**Table of formation energy and band gap for crystals that contain iodine**

The following table gives the formation energy and band gap of 8 crystals that contain iodine. The values are results of PBEsol calculations carried out in GPAW 26.7.0. Only the mean atomic mass is not a computed value. It is given by the formula of each crystal.

| crystal | formation energy (eV/atom) | band gap (eV) | mean atomic mass (u) |
|---|---|---|---|
| Ba4I3ClF4 (I4mm) | −3.0661 | 4.054 | 87 |
| CsRb3Ba4I12 (Pm) | −1.8937 | 3.561 | 123 |
| Li2IBr (R3m) | −1.5085 | 3.929 | 55 |
| CsSnI2Br (Pmmm) | −1.1719 | 1.330 | 117 |
| Cs2WI3Br3 (R3m) | −1.0675 | 0.000 | 119 |
| Na3Ag3I2O2 (P-4m2) | −0.7563 | 0.437 | 68 |
| NaSr2SiI (P4mm) | −0.5892 | 0.000 | 71 |
| KPtS6I (P-31m) | 0.0857 | 0.000 | 61 |

Of the crystals in the table, KPtS6I has the highest formation energy, at 0.0857 eV/atom, and Ba4I3ClF4 the lowest, at −3.0661 eV/atom. Sorting the table by formation energy shows the band gap decreasing for the most part. A departure from this is found for Li2IBr and CsRb3Ba4I12. Although the formation energy of Li2IBr is higher (−1.5085 eV/atom versus −1.8937 eV/atom), its band gap is larger (3.929 eV versus 3.561 eV).